### A computational survey of distance to the site's neighbours and change in volume per atom in point defects in crystals that contain potassium

We report the distance to the site's neighbours and change in volume per atom of 8 point defects in crystals that contain potassium. All values were obtained from PET-OMat-S calculations performed with UPET.

| crystal | crystal structure | defect | mean distance to neighbours (Å) | change in volume (%) |
|---|---|---|---|---|
| KLaRuO4 | I4mm | 12.5% N, +3% biaxial strain in the (001) plane | 1.879 | 0.062 |
| KNaSe | half-Heusler | Sb-doped, cell of 24 atoms | 3.333 | 3.462 |
| KLaO2 | R-3m | 25% Zr | 2.179 | -4.997 |
| KLiSnN2 | P-4m2 | Sb-doped, cell of 30 atoms | 2.074 | 0.693 |
| K4ZnAsP | R3m | Rb-doped, cell of 28 atoms | 3.774 | 0.883 |
| KNbO3 | Amm2 | 25% W, −1% biaxial strain in the (100) plane | 1.963 | -0.441 |
| K2TaNbO6 | P4mm | Mo-doped, cell of 40 atoms | 2.013 | -0.336 |
| K5Br2Cl3 | C2/m | 16.7% S | 3.260 | 0.854 |

In general, the distance to the site's neighbours is larger where the change in volume per atom is larger, although the relation is not strict. One departure from the trend concerns KLaRuO4 with 12.5% N and KLaO2 with 25% Zr: the change in volume per atom of KLaRuO4 with 12.5% N is larger (0.062 % versus -4.997 %), yet its distance to the site's neighbours (1.879 Å) is smaller than that of KLaO2 with 25% Zr (2.179 Å). The largest change in volume per atom in the table, 3.462 %, belongs to Sb-doped KNaSe, and the smallest, -4.997 %, to KLaO2 with 25% Zr. Averaged over the 4 crystals that contain oxygen, the change in volume per atom is -1.428 %. The other crystals average 1.473 %.